# Table of band gaps for crystals that contain bismuth

This table gives band gaps for 8 crystals that contain bismuth. None of these values are measured. They come from r2SCAN+rVV10 calculations carried out in VASP. We took the structures as relaxed with PBE+D3(BJ) and did not relax them again. The mean atomic mass in the table is not a result of the calculations. It follows directly from the formula.

```
crystal       structure  mean atomic mass (u)  band gap (eV)
BiSbTe3          Pmc2_1                 142.7          0.524
In2BiSb            P4mm                 140.1          0.000
BiSbSe2            P3m1                 122.2          0.000
Bi2Sb2TeSe4S         Pm                 113.7          0.433
TaBiSe2S2          P3m1                 102.0          0.000
CuBiAsCl            R3m                  95.7          0.760
Bi2O3              Pccn                  93.2          2.530
ScBiO3             Pmm2                  60.4          0.769
```

The band gap and the mean atomic mass tend to move in opposite directions here: a larger band gap usually comes with a lower mean atomic mass. Compare BiSbTe3 with TaBiSe2S2. Although BiSbTe3 has the larger band gap (0.524 eV versus 0.000 eV), its mean atomic mass of 142.7 u is higher than the 102.0 u of TaBiSe2S2.